For 11 point defects in crystals that contain silicon I computed gap between filled and empty levels and maximum atomic spin moment at the PBEsol level in Quantum ESPRESSO. The table gives the values.

| crystal | crystal structure | defect | gap between filled and empty levels (eV) | max. spin moment of an atom (μB) |
|---|---|---|---|---|
| ZnCdSiGeO6 | R3 | Ga-doped, cell of 40 atoms | 0.00 | 0.077 |
| Mg2SiO4 | P-3m1 | 12.5% Na | 0.00 | 0.117 |
| Si3GeO8 | P-4 | Al-doped, cell of 24 atoms | 0.00 | 0.134 |
| CaSiO3 | P-1 | Ga-doped, cell of 30 atoms | 0.00 | 0.143 |
| TiSiO4 | F-43m | Sb-doped, cell of 24 atoms | 0.60 | 0.152 |
| Si5GeN8 | I-4 | N interstitial, cell of 29 atoms | 0.15 | 0.224 |
| SiGeO4 | P2_1/c | Ag-doped, cell of 36 atoms | 0.33 | 0.362 |
| SiGe5N8 | Cc | C-doped, cell of 28 atoms | 1.01 | 0.439 |
| SnSiO4 | P2 | 4.17% N | 0.81 | 0.495 |
| Zr2HfSiO8 | I-4 | Zr vacancy (4-fold site), cell of 23 atoms | 0.07 | 0.585 |
| Li2MnSiO4 | I-42m | O vacancy (site 2 of 2), cell of 31 atoms | 1.49 | 3.886 |

The maximum atomic spin moment and the gap between filled and empty levels tend to rise together: a larger maximum atomic spin moment usually comes with a larger gap between filled and empty levels. An exception is the Zr vacancy in Zr2HfSiO8: its maximum atomic spin moment (0.585 μB) is larger than that of Sb-doped TiSiO4 (0.152 μB), yet its gap between filled and empty levels (0.07 eV) is smaller than that of Sb-doped TiSiO4 (0.60 eV).